## Crystals of space group P3m1 that contain bromine, band gaps

Values for band gaps of 9 crystals of space group P3m1 that contain bromine come from LDA calculations run in Elk. Geometries come from an earlier relaxation with PBE+D3(BJ). The mean atomic mass needs no calculation, just the formula.

| crystal | band gap (eV) | mean atomic mass (u) |
|---|---|---|
| CuAu2Br2Cl | 0.0 | 109 |
| AgSbBr4 | 1.1 | 92 |
| Li2CuBr2Cl | 2.1 | 45 |
| Cd2BrCl3 | 2.6 | 69 |
| Mg2IBr3 | 2.7 | 69 |
| Zn2BrCl3 | 2.9 | 53 |
| MgIBr | 3.0 | 77 |
| Mg2BrCl3 | 4.2 | 39 |
| Ca2BrCl3 | 4.7 | 44 |

At 4.7 eV, the band gap of Ca2BrCl3 is the largest here. The band gap of CuAu2Br2Cl, 0.0 eV, is the smallest. Where the mean atomic mass is higher, the band gap is mostly smaller. One exception is MgIBr. Its mean atomic mass is higher than that of Li2CuBr2Cl (77 u vs 45 u), but its band gap is larger (3.0 eV vs 2.1 eV).

LDA usually underestimates band gaps compared with measurement.